Films that contain oxygen: calculated minimum direct gap and electron affinity

For 9 films that contain oxygen, the minimum direct gap and electron affinity given in the table were obtained from optB88-vdW calculations performed with CP2K. Structural relaxation preceded these calculations and was done with PBE.

| crystal | crystal structure | film | minimum direct gap (eV) | electron affinity (eV) |
|---|---|---|---|---|
| BaSrO2(110) | P4/mmm | 10.9 Å | 1.887 | 1.468 |
| ZrHfO4(100) | I-4m2 | 8.0 Å | 4.349 | 2.994 |
| Na6PbO5(100) | I4mm | 11.7 Å | 0.208 | 3.684 |
| TiGe2O6(001) | C2 | 17.6 Å | 3.865 | 4.553 |
| Cu3AuSO(11-20) | R3m | 9.8 Å | 0.796 | 4.672 |
| Ta2O5(010) | Cmmm | 13.1 Å | 2.056 | 4.907 |
| TiWO4(001) | P2_1/c | 9.9 Å | 0.552 | 5.044 |
| SiGeO4(001) | P2_1 | 14.3 Å | 2.596 | 5.688 |
| In2Ge2O7(110) | C2/m | 16.0 Å | 1.582 | 6.302 |

The largest electron affinity in the table is found for In2Ge2O7(110), at 6.302 eV, and the smallest for BaSrO2(110), at 1.468 eV. No systematic connection between the electron affinity and the minimum direct gap is apparent in these data. For the 3 crystals that contain germanium, the mean electron affinity amounts to 5.514 eV, whereas the other crystals have a mean of 3.795 eV.